Each row gives one of 6 crystals that contain aluminium, with the longitudinal speed of sound, Debye temperature and Poisson's ratio calculated with GFN1-xTB in tblite.

| crystal | structure | longitudinal speed of sound (km/s) | elastic Debye temperature (K) | Poisson's ratio |
|---|---|---|---|---|
| Al2Ga4As3P3 | Cm | 5.14 | 340 | 0.27 |
| AlGa2In2P5 | R3m | 5.40 | 335 | 0.30 |
| Al2In3P5 | R3m | 5.28 | 314 | 0.32 |
| Al2Ga3InP6 | Pm | 5.87 | 379 | 0.28 |
| Al3Ga3As5P | Cm | 4.93 | 314 | 0.29 |
| Al2AsP | P4/mmm | 6.02 | 414 | 0.31 |

- Of the crystals listed, Al2AsP has the highest longitudinal speed of sound, at 6.02 km/s, and Al3Ga3As5P the lowest, at 4.93 km/s.
- A higher longitudinal speed of sound mostly goes with a higher Debye temperature.
- AlGa2In2P5 has a higher longitudinal speed of sound than Al2Ga4As3P3 (5.40 km/s against 5.14 km/s). Its Debye temperature, at 335 K, is nevertheless lower than the 340 K of Al2Ga4As3P3.